**Exercise: band gap, mean nearest-neighbour distance, ionisation energy and electron affinity for a set of films that contain cadmium**

Using the unnamed code with PBEsol, the band gap, mean nearest-neighbour distance, ionisation energy and electron affinity were calculated for each of 9 films that contain cadmium, and the table records the results.

| crystal | crystal structure | film | band gap (eV) | mean nearest-neighbour distance (Å) | ionisation energy (eV) | electron affinity (eV) |
|---|---|---|---|---|---|---|
| SrZnCdAs2(11-20) | P3m1 | 4.3 Å | 1.1 | 2.626 | 4.344 | 3.3 |
| CdTiO3(10-11) | R-3 | 13.0 Å | 2.8 | 1.917 | 6.261 | 3.5 |
| MgCdS2(11-20) | P3m1 | 10.2 Å | 2.4 | 2.429 | 6.253 | 3.9 |
| BaCd2As2(10-11) | P-3m1 | 13.9 Å | 0.4 | 2.779 | 4.337 | 3.9 |
| GaCdSbSe(11-20) | R3m | 10.8 Å | 1.0 | 2.532 | 5.027 | 4.0 |
| Cd2SiSnP4(100) | I-4 | 14.4 Å | 0.9 | 2.353 | 4.999 | 4.1 |
| MgCdHg3S5(100) | Imm2 | 4.1 Å | 1.5 | 2.433 | 5.758 | 4.2 |
| CdF2(110) | fluorite | 21.0 Å | 2.8 | 2.306 | 7.365 | 4.6 |
| Mg2Cd2HgTeSe4(100) | C2 | 9.7 Å | 1.1 | 2.570 | 5.857 | 4.7 |

Of all entries, BaCd2As2(10-11) had the largest mean nearest-neighbour distance (2.779 Å) and CdTiO3(10-11) the smallest mean nearest-neighbour distance (1.917 Å). On the whole, the ionisation energy was lower where the mean nearest-neighbour distance was larger. For Mg2Cd2HgTeSe4(100) compared with Cd2SiSnP4(100), the tendency was reversed. The mean nearest-neighbour distance was 2.570 Å against 2.353 Å, while the ionisation energy was 5.857 eV against 4.999 eV, so Mg2Cd2HgTeSe4(100) had the larger mean nearest-neighbour distance and still the higher ionisation energy.